### Calculated formation energy and volume per atom for crystals that contain nitrogen

The values of formation energy and volume per atom shown here for 15 crystals that contain nitrogen come from PBEsol calculations carried out in VASP. The mean atomic mass is not a calculated result. It follows directly from the chemical formula.

| crystal | mean atomic mass (u) | formation energy (eV/atom) | volume per atom (Å³) |
|---|---|---|---|
| GaB4P2N3 (R3m) | 21.7 | −0.41 | 9.30 |
| Al4GaBN6 (Cm) | 22.7 | −1.18 | 9.83 |
| RbN3 (I4/mcm) | 31.9 | 1.12 | 32.19 |
| VCrCN (P4/mmm) | 32.2 | −0.54 | 8.41 |
| Sr2SiCN4 (C2/m) | 33.9 | −0.70 | 17.68 |
| Nb3N5 (Cmcm) | 43.6 | −1.03 | 12.64 |
| Cr2Mo2CN3 (P-3m1) | 43.7 | −0.55 | 9.01 |
| Ga3InN4 (Amm2) | 47.5 | −0.42 | 12.36 |
| CrMo2N3 (Cmc2_1) | 47.7 | −0.63 | 9.21 |
| SrCdNF (R3m) | 58.3 | −1.35 | 17.36 |
| Zr3Nb2WN6 (Cmmm) | 60.6 | −1.37 | 11.02 |
| TaNbN2 (C2) | 75.5 | −1.34 | 10.65 |
| Hf2MoN3 (I4/mmm) | 82.5 | −1.46 | 10.92 |
| ZrW2N3 (Cmc2_1) | 83.5 | −0.81 | 10.60 |
| GaIn3Sb3N (Amm2) | 99.2 | 0.09 | 27.47 |

We see no consistent pattern between the mean atomic mass and the volume per atom among these entries.